Worked example: transverse speed of sound and mean nearest-neighbour distance of crystals that contain germanium

For this exercise, 6 crystals that contain germanium were calculated with PBE in VASP, and the table gives their transverse speed of sound and mean nearest-neighbour distance.

| crystal | structure | transverse speed of sound (km/s) | mean nearest-neighbour distance (Å) |
|---|---|---|---|
| SiGeO4 | Cmmm | 5.529 | 1.823 |
| MgGeN2 | P3m1 | 4.081 | 1.892 |
| Ge3As4 | P-43m | 2.349 | 2.508 |
| Li2AlGaGe2 | R3m | 3.423 | 2.599 |
| ZrTaGe2 | Pmmm | 2.491 | 2.714 |
| ZrGeTe | P4/nmm | 2.134 | 2.878 |

Looking down the mean nearest-neighbour distance column, the largest value belongs to ZrGeTe (2.878 Å) and the smallest to SiGeO4 (1.823 Å). Crystals with a larger mean nearest-neighbour distance mostly have a lower transverse speed of sound. Not every pair follows this. Although Li2AlGaGe2 has a larger mean nearest-neighbour distance than Ge3As4 (2.599 Å against 2.508 Å), its transverse speed of sound is higher (3.423 km/s against 2.349 km/s).